The table lists volumes per atom for 13 crystals of space group R-3m that contain nitrogen, calculated with PBE in VASP. The mean atomic mass follows directly from the composition and is not a calculation result.

| crystal | mean atomic mass (u) | volume per atom (Å³) |
|---|---|---|
| B6N | 11.3 | 7.45 |
| Na7N3 | 20.3 | 38.06 |
| MgSi3N2 | 22.8 | 13.46 |
| Si7N | 26.3 | 18.16 |
| NbAl2N3 | 31.5 | 11.99 |
| Y2AlN3 | 41.1 | 18.74 |
| Al2OsN3 | 47.7 | 11.32 |
| Zr3AlN3 | 49.0 | 13.15 |
| Zr2NbN3 | 52.9 | 13.78 |
| Ge2N | 53.1 | 15.72 |
| Ca2Sn2N | 66.3 | 23.60 |
| SrWN2 | 74.9 | 15.32 |
| Ta2SiN2 | 83.6 | 11.24 |

The largest volume per atom in the table belongs to Na7N3 (38.06 Å³), the smallest to B6N (7.45 Å³). No clear relation between volume per atom and mean atomic mass is seen in this table. With almost equal volume per atom values, 11.32 Å³ for Al2OsN3 and 11.24 Å³ for Ta2SiN2, the two differ clearly in mean atomic mass: 47.7 u against 83.6 u.